Let's start with the table. It holds the density of states near the Fermi level, net spin moment per atom and degree of spin polarisation near the Fermi level of 9 crystals that contain arsenic, all computed with PW91 in SIESTA. One thing to keep in mind is that the structures were relaxed with PBEsol before these calculations were done.

| crystal | structure | DOS within 0.2 eV of the Fermi level (states/eV per atom) | net moment per atom (μB) | degree of spin polarisation (%) |
|---|---|---|---|---|
| Zn3CrAs2Cl2 | Cmm2 | 0.2 | 0.5 | 96 |
| Mn2Cu2BiAs | P4mm | 0.5 | 1.4 | 35 |
| BaCo2As2 | I4/mmm | 0.9 | 0.1 | 23 |
| BaCoPtAs2 | I-4m2 | 0.7 | 0.3 | 9 |
| Fe2Ni2AsP | R-3m | 1.0 | 0.2 | 60 |
| Mn2Cu2PbAs | P4mm | 0.4 | 1.3 | 29 |
| Mn2Cu2AsP | P4mm | 0.6 | 0.8 | 17 |
| Mn2Cu2SbAs | P4mm | 0.6 | 1.2 | 42 |
| CsFe2As2 | I4/mmm | 0.8 | 0.4 | 67 |

If you scan the net spin moment per atom column, the top value belongs to Mn2Cu2BiAs with 1.4 μB and the bottom value to BaCo2As2 with 0.1 μB. In general, a higher density of states near the Fermi level comes with a smaller net spin moment per atom in this table, with some exceptions. One pair that breaks the pattern is Mn2Cu2BiAs and Zn3CrAs2Cl2. The density of states near the Fermi level of Mn2Cu2BiAs is 0.5 states/eV per atom and that of Zn3CrAs2Cl2 is 0.2 states/eV per atom, yet the net spin moment per atom of Mn2Cu2BiAs, 1.4 μB, is larger than the 0.5 μB of Zn3CrAs2Cl2. Averaged over the 4 crystals that contain manganese, the net spin moment per atom is 1.2 μB. Over the remaining crystals it is 0.3 μB.

It is worth remembering that some of these crystals exist only on paper, and calculations of this kind do not show which of them can be made.